Point defects in crystals that contain copper: calculated density of states near the Fermi level and defect formation energy

Below are calculated values of the density of states near the Fermi level and defect formation energy for 8 point defects in crystals that contain copper, obtained with PBEsol in VASP 6.6.1.

\begin{tabular}{lrrrr}
\hline
crystal & crystal structure & defect & DOS within 0.4 eV of the Fermi level (states/eV per atom) & defect formation energy (eV) \\
\hline
ZnCu2 & I4/mmm & O interstitial, cell of 28 atoms & 0.26 & 0.0 \\
Al4CuRu & P4/mmm & Ru-on-Cu antisite, cell of 24 atoms & 0.34 & -1.5 \\
HfTiCuSb3 & Pmm2 & H interstitial, cell of 25 atoms & 0.56 & -0.6 \\
Co3CuN & Pm-3m & Cu vacancy, cell of 34 atoms & 1.15 & 1.4 \\
ZnCu6Ge & P-6m2 & Cu vacancy (site 2 of 2), cell of 23 atoms & 0.32 & 0.7 \\
Zr3ZnCu2 & Fd-3m & Cu-on-Zr antisite, cell of 24 atoms & 0.97 & 0.5 \\
Al5CuWMo & P4/mmm & W-on-Al antisite (next to 8 Al and 4 W), cell of 32 atoms & 0.28 & 1.5 \\
Al6Cu & C2/m & Cu vacancy, cell of 34 atoms & 0.41 & 0.7 \\
\hline
\end{tabular}

Across the table, the defect formation energy ranges from -1.5 eV for the Ru-on-Cu antisite in Al4CuRu to 1.5 eV for the W-on-Al antisite in Al5CuWMo. The density of states near the Fermi level does not follow the defect formation energy in any evident way here.

Defect energies are given for neutral defects, with the pure elements as the source and sink of atoms.